The density of states near the Fermi level, defect formation energy and maximum shift of a host atom of point defects in crystals that contain tin

For 11 point defects in crystals that contain tin I calculated the density of states near the Fermi level, defect formation energy and maximum shift of a host atom with r2SCAN, using the unnamed plane-wave code, and the following table sets out the results.

| crystal | crystal structure | defect | DOS within 0.4 eV of the Fermi level (states/eV per atom) | defect formation energy (eV) | max. shift of a host atom (Å) |
|---|---|---|---|---|---|
| AuSn4 | C2/c | Au vacancy, cell of 29 atoms | 0.4 | 0.940 | 0.3 |
| CuPd2Sn | Pmmm | H interstitial, cell of 33 atoms | 0.4 | 0.065 | 0.0 |
| Li7Sn2 | Cmmm | Li-on-Sn antisite (next to 13 Li and 1 Sn), cell of 36 atoms | 0.2 | 2.111 | 0.2 |
| Si3GeSn2C4 | R3m | Kr interstitial, cell of 31 atoms | 0.1 | 6.756 | 1.5 |
| Ti3Sn | Cu3Au type | Ti vacancy, cell of 31 atoms | 1.4 | 1.255 | 0.0 |
| AgSnBi | R-3m | Ag interstitial, cell of 25 atoms | 0.3 | 0.368 | 2.2 |
| Si4Sn3C3 | R3m | C vacancy (site 3 of 3), cell of 29 atoms | 0.2 | −2.087 | 1.3 |
| Cu3Sn | P6_3/mmc | H interstitial, cell of 25 atoms | 0.2 | 0.910 | 0.1 |
| SnSb2Te2S2 | R-3m | Sb vacancy, cell of 27 atoms | 0.4 | −0.226 | 0.5 |
| Si2GeSnC2 | I-4m2 | Ge vacancy, cell of 53 atoms | 0.1 | −0.055 | 0.4 |
| SiGeSn2 | P3m1 | Sn vacancy (next to 4 Sn), cell of 31 atoms | 0.2 | 1.153 | 0.5 |

I find the highest defect formation energy for the Kr interstitial in Si3GeSn2C4, at 6.756 eV, and the lowest for the C vacancy in Si4Sn3C3, at −2.087 eV. Knowing the maximum shift of a host atom of a crystal in this table tells us little about its defect formation energy. The 3 crystals that contain germanium have a mean defect formation energy of 2.618 eV, the others one of 0.417 eV. I treat all defects as neutral, with energies referred to atoms exchanged with the pure elements.